### Substitution energy and change in volume per atom for a set of point defects in crystals that contain indium

Here we look at 13 point defects in crystals that contain indium. Their substitution energy and change in volume per atom were calculated in UPET 0.3.1 with PET-MAD-S 1.6, and the table below shows the results.

| crystal | crystal structure | defect | substitution energy (eV) | change in volume (%) |
|---|---|---|---|---|
| In2Au | antifluorite | Si-doped, cell of 24 atoms | 1.0 | -1.59 |
| La4InTe3 | I4/mmm | Ga-doped, cell of 32 atoms | -0.4 | -0.50 |
| GaIn2SbAs2 | P3m1 | Hg-doped, cell of 24 atoms | 1.0 | -0.53 |
| In2AsP | R3m | Pb-doped, +3% biaxial strain in the (0001) plane, cell of 28 atoms | 1.0 | 0.55 |
| KIn4 | I4/mmm | Cs-doped, cell of 25 atoms | 0.2 | 1.73 |
| Ga6In2Sb3As5 | P3m1 | Ge-doped, cell of 48 atoms | 0.3 | -1.11 |
| InN | rock salt | W-doped, cell of 32 atoms | 0.4 | 1.21 |
| GaInPt | half-Heusler | Pb-doped, cell of 24 atoms | 0.7 | 2.33 |
| GaIn3As4 | R3m | Sb-doped, cell of 32 atoms | 0.6 | 1.43 |
| Ti2In5 | P4/mbm | Nb-doped, cell of 28 atoms | 0.2 | 0.19 |
| In | I4/mmm | Hg-doped, cell of 32 atoms | 0.1 | -0.21 |
| Ca4InBi | P4mm | Na-doped, cell of 24 atoms | 0.7 | 0.31 |
| GaInSbAs | R3m | P-doped, +1.5% biaxial strain in the (0001) plane, cell of 28 atoms | 0.2 | -0.32 |

The change in volume per atom ranges from -1.59 % for Si-doped In2Au up to 2.33 % for Pb-doped GaInPt. A plot of the substitution energy against the change in volume per atom would show the points scattered without a clear trend. If we split the table into the 3 crystals that contain antimony and the remaining ones, the mean change in volume per atom is -0.65 % for the first group and 0.55 % for the second. We treat every defect as neutral and compute its energy for atoms exchanged with the pure elements.